**Calculated values of density and mean nearest-neighbour distance for crystals that contain tin**

The table lists the density and mean nearest-neighbour distance of 13 crystals that contain tin, which we calculate with SevenNet-l3i5 in SevenNet 0.13.0. Unlike the other columns, the mean atomic mass follows directly from the formula.

```
crystal,structure,mean atomic mass (u),density (g/cm³),mean nearest-neighbour distance (Å)
Mo2GeSn,P3m1,95.81,7.70,2.631
CuAgSn3,P3m1,105.51,7.47,2.797
BaSnO3,R-3c,60.81,6.88,2.267
ScTaSn2O6,Fm-3m,55.93,6.81,2.182
PbSnS2,P4/mmm,97.51,6.23,2.961
Zr3SnO8,C2/m,43.36,5.47,2.110
Ge5Sn,P3m1,80.31,5.23,2.523
SiGe3Sn4,P3m1,90.10,5.20,2.600
Al2CdSnO6,P-6m2,38.11,4.99,2.011
Mg2GeSnO6,Cm,33.59,4.56,1.888
SiSn,Pmma,73.40,4.46,2.510
Ca2TiSnO6,Amm2,34.27,4.39,2.014
Mg2SiSnN4,I-4,31.43,4.17,1.898
```

Sorting the rows by mean nearest-neighbour distance shows that the mean atomic mass mostly grows along with it, so a larger mean nearest-neighbour distance tends to mean a higher mean atomic mass. PbSnS2 and CuAgSn3 go against this tendency. The mean nearest-neighbour distance of PbSnS2 is larger (2.961 Å against 2.797 Å), yet its mean atomic mass is lower (97.51 u against 105.51 u). The mean nearest-neighbour distance is largest for PbSnS2, at 2.961 Å, and smallest for Mg2GeSnO6, at 1.888 Å.